The following table gives calculated band gap and ionisation energy for 8 films with (100) faces. The calculations used PBEsol as implemented in Quantum ESPRESSO.

```
crystal,crystal structure,film,band gap (eV),ionisation energy (eV)
BaZnSO(100),Cmcm,9.8 Å,2.030,4.565
AlIn4As5(100),I-4m2,8.5 Å,0.924,4.957
Al5As3P2(100),I-4m2,4.0 Å,1.896,5.698
Li2VAlO4(100),Pmmn,6.1 Å,0.212,2.645
SiGe(100),C2/m,"12.8 Å, H-capped",0.788,4.499
Pb5Se3S2(100),I4/mmm,4.3 Å,1.566,4.825
KH2N(100),P4_2/ncm,12.4 Å,2.066,3.549
Cu2IN(100),C2,4.7 Å,0.376,5.375
```

The band gap ranges from 0.212 eV for Li2VAlO4(100) to 2.066 eV for KH2N(100). Knowing the band gap of one of these crystals gives little indication of its ionisation energy.